# Table of formation energy, density and mean nearest-neighbour distance for crystals that contain palladium

We calculated the formation energy, density and mean nearest-neighbour distance of 14 crystals that contain palladium with MACE-MPA-0, using MACE, and list them in the following table. The mean atomic mass was obtained from the formula of each crystal, not calculated.

| crystal | structure | formation energy (eV/atom) | density (g/cm³) | mean atomic mass (u) | mean nearest-neighbour distance (Å) |
|---|---|---|---|---|---|
| CoPdIr2Si8 | Cmmm | -0.4178 | 7.1 | 64.5 | 2.38 |
| LiInAgPd | F-43m | -0.3971 | 8.1 | 84.0 | 2.81 |
| PdRuGe2 | P2_1 | -0.3427 | 9.8 | 88.2 | 2.50 |
| Au2PdSn3 | P-3m1 | -0.2989 | 10.4 | 142.7 | 2.80 |
| NiPdSi4 | R-3m | -0.2518 | 5.2 | 46.2 | 2.40 |
| MnCuPd2 | Heusler | -0.2328 | 9.6 | 82.8 | 2.65 |
| NiPdB | P4/nbm | -0.1505 | 9.2 | 58.6 | 2.13 |
| Cs2PdC2 | P-3m1 | -0.0285 | 4.4 | 79.3 | 2.25 |
| CoPd | P-3m1 | 0.0503 | 10.3 | 82.7 | 2.52 |
| CoPd | C2/m | 0.0513 | 10.2 | 82.7 | 2.55 |
| Co4Pd | C2/m | 0.0617 | 9.5 | 68.4 | 2.46 |
| Ni3Pd2 | R-3m | 0.0743 | 10.0 | 77.8 | 2.56 |
| CoPd | WC type | 0.1035 | 10.2 | 82.7 | 2.64 |
| PdCu3N | Pm-3m | 0.1051 | 8.9 | 62.2 | 2.10 |

LiInAgPd has the largest mean nearest-neighbour distance (2.81 Å) and PdCu3N the smallest mean nearest-neighbour distance (2.10 Å). Crystals with a larger mean nearest-neighbour distance tend to have a higher mean atomic mass as well.

Compared with PdRuGe2, CoPd (WC type) has a larger mean nearest-neighbour distance (2.64 Å versus 2.50 Å) and yet a lower mean atomic mass (82.7 u versus 88.2 u). The comparison of NiPdSi4 with Cs2PdC2 also runs against the tendency. NiPdSi4 has a larger mean nearest-neighbour distance, 2.40 Å compared with 2.25 Å, while its mean atomic mass, 46.2 u, is lower than that of Cs2PdC2, 79.3 u. LiInAgPd and Au2PdSn3 nearly match in mean nearest-neighbour distance (2.81 Å, 2.80 Å) but not in mean atomic mass (84.0 u, 142.7 u).